## A table of crystals of space group P-6m2 that contain arsenic with their mean nearest-neighbour distance, density and formation energy

The table below lists the mean nearest-neighbour distance, density and formation energy of 9 crystals of space group P-6m2 that contain arsenic, as calculated with SevenNet-l3i5 in SevenNet. The mean atomic mass requires no calculation of the kind described above, since it is fixed by the formula.

| crystal | mean nearest-neighbour distance (Å) | mean atomic mass (u) | density (g/cm³) | formation energy (eV/atom) |
|---|---|---|---|---|
| Na2LiAsO4 | 1.9730 | 24 | 3.3 | -1.28 |
| Ca2Sc2As2C | 2.6065 | 47 | 3.4 | -0.65 |
| Sc2GaAs2P | 2.4961 | 57 | 3.8 | -0.59 |
| Sc2AlAs3 | 2.7180 | 57 | 4.6 | -0.88 |
| Sr2Sc2As2C | 2.6682 | 61 | 4.1 | -0.55 |
| Sc2InAs2P | 2.5754 | 64 | 4.0 | -0.59 |
| Fe2AsBr | 2.4878 | 67 | 6.7 | 0.01 |
| Ba2Sc2As2C | 2.7307 | 75 | 4.6 | -0.49 |
| Cd3AsP | 2.6129 | 89 | 5.7 | -0.01 |

Among these crystals, Fe2AsBr has the highest formation energy and Na2LiAsO4 the lowest. A general tendency may be observed here: the higher the mean atomic mass, the higher, as a rule, the formation energy. Consider, as a counterexample, Sc2AlAs3 and Ca2Sc2As2C. The mean atomic mass is 57 u for Sc2AlAs3 and 47 u for Ca2Sc2As2C, whereas the formation energy is -0.88 eV/atom and -0.65 eV/atom, so the formation energy of Sc2AlAs3 is lower despite its higher mean atomic mass. The formation energy increases steadily along Ca2Sc2As2C -0.65 eV/atom, Sr2Sc2As2C -0.55 eV/atom, Ba2Sc2As2C -0.49 eV/atom, where one element is replaced by the next one down its group.